## Density, volume per atom and band gap in crystals that contain aluminium, computed values

Each row is one of 10 crystals that contain aluminium. The columns give the density, volume per atom and band gap. These are calculated values (PBE, the unnamed code). PBE usually gives volumes slightly larger than measured. Densities then come out slightly too low.

| crystal | structure | density (g/cm³) | volume per atom (Å³) | band gap (eV) |
|---|---|---|---|---|
| LiAlO2 | P6_3/mmc | 2.7 | 10.0 | 3.926 |
| Sc4Al3Cu | Im-3m | 3.5 | 19.1 | 0.000 |
| ScAl2InN4 | P3m1 | 4.3 | 12.9 | 1.618 |
| AlGa3Au2 | Pn-3m | 8.9 | 19.6 | 0.000 |
| K2NaAlAs2 | Ibam | 2.8 | 28.0 | 1.023 |
| Al7Cu4Ir | Pmmm | 5.4 | 16.2 | 0.000 |
| MgZnAl3InO8 | Cm | 4.6 | 10.8 | 2.585 |
| Mg2TaAlO6 | Fm-3m | 5.3 | 11.1 | 1.600 |
| Zr4AlN3 | P6_3/mmc | 6.3 | 14.3 | 0.000 |
| Zr3TiAl3Sn | Pm | 5.6 | 19.4 | 0.000 |

Group the crystals by whether they contain oxygen. The 3 that do have a mean band gap of 2.704 eV. Those that do not have a mean of 0.377 eV. Crystals with a larger volume per atom tend to have a smaller band gap. The trend is not strict. For K2NaAlAs2 the volume per atom is 28.0 Å³, for Sc4Al3Cu it is 19.1 Å³. So K2NaAlAs2 has the larger volume per atom. But the band gap of K2NaAlAs2 (1.023 eV) is larger than that of Sc4Al3Cu (0.000 eV).